## Results for crystals of space group P4/mmm: c-axis Drude plasma energy and density of states near the Fermi level

Calculated with LDA in VASP, the c-axis Drude plasma energy and density of states near the Fermi level of 8 crystals of space group P4/mmm are collected in the table below. All calculations use structures previously relaxed with PBEsol.

| crystal | c-axis Drude plasma energy (eV) | DOS within 0.2 eV of the Fermi level (states/eV per atom) |
|---|---|---|
| HfTiC2 | 3.528 | 0.15 |
| TiTaGe2 | 4.471 | 0.60 |
| CuMo | 4.666 | 0.68 |
| NiCu | 5.324 | 1.44 |
| TiNbC2 | 6.013 | 0.32 |
| TiTaC2 | 6.206 | 0.30 |
| CuIr | 6.281 | 1.49 |
| CuAu | 8.384 | 0.30 |

The density of states near the Fermi level does not follow the c-axis Drude plasma energy in any clear way here.